Crystals of space group I4/mmm with their calculated density of states near the Fermi level and Fermi velocity

Below are 8 crystals of space group I4/mmm with their density of states near the Fermi level and Fermi velocity. The values come from LAK calculations run in VASP 6.6.1. The structures come from an earlier relaxation with PBEsol. The mean atomic mass is taken from the formula of each crystal. It is not a result of the calculations.

```json
[
  {"crystal": "RuMo2", "DOS within 0.2 eV of the Fermi level (states/eV per atom)": 0.70, "mean atomic mass (u)": 97.7, "mean Fermi velocity (×10⁵ m/s)": 6.59},
  {"crystal": "ScAu2", "DOS within 0.2 eV of the Fermi level (states/eV per atom)": 0.33, "mean atomic mass (u)": 146.3, "mean Fermi velocity (×10⁵ m/s)": 6.24},
  {"crystal": "ScAg2", "DOS within 0.2 eV of the Fermi level (states/eV per atom)": 0.35, "mean atomic mass (u)": 86.9, "mean Fermi velocity (×10⁵ m/s)": 5.77},
  {"crystal": "ScCu2", "DOS within 0.2 eV of the Fermi level (states/eV per atom)": 0.33, "mean atomic mass (u)": 57.3, "mean Fermi velocity (×10⁵ m/s)": 5.55},
  {"crystal": "TaAl2", "DOS within 0.2 eV of the Fermi level (states/eV per atom)": 0.68, "mean atomic mass (u)": 78.3, "mean Fermi velocity (×10⁵ m/s)": 5.24},
  {"crystal": "Cu2Ir", "DOS within 0.2 eV of the Fermi level (states/eV per atom)": 0.81, "mean atomic mass (u)": 106.4, "mean Fermi velocity (×10⁵ m/s)": 4.06},
  {"crystal": "Ni2Pt", "DOS within 0.2 eV of the Fermi level (states/eV per atom)": 0.96, "mean atomic mass (u)": 104.2, "mean Fermi velocity (×10⁵ m/s)": 3.90},
  {"crystal": "Ti2In", "DOS within 0.2 eV of the Fermi level (states/eV per atom)": 0.98, "mean atomic mass (u)": 70.2, "mean Fermi velocity (×10⁵ m/s)": 2.81}
]
```

The Fermi velocity ranges from 2.81 ×10⁵ m/s for Ti2In to 6.59 ×10⁵ m/s for RuMo2. Where the Fermi velocity is higher, the density of states near the Fermi level is mostly lower.

Compare RuMo2 with ScCu2. With 6.59 ×10⁵ m/s against 5.55 ×10⁵ m/s, RuMo2 has the higher Fermi velocity. Its density of states near the Fermi level, however, is higher, at 0.70 states/eV per atom against 0.33 states/eV per atom. One element is exchanged down its group, and the Fermi velocity goes up with each exchange: ScCu2 5.55 ×10⁵ m/s, ScAg2 5.77 ×10⁵ m/s, ScAu2 6.24 ×10⁵ m/s.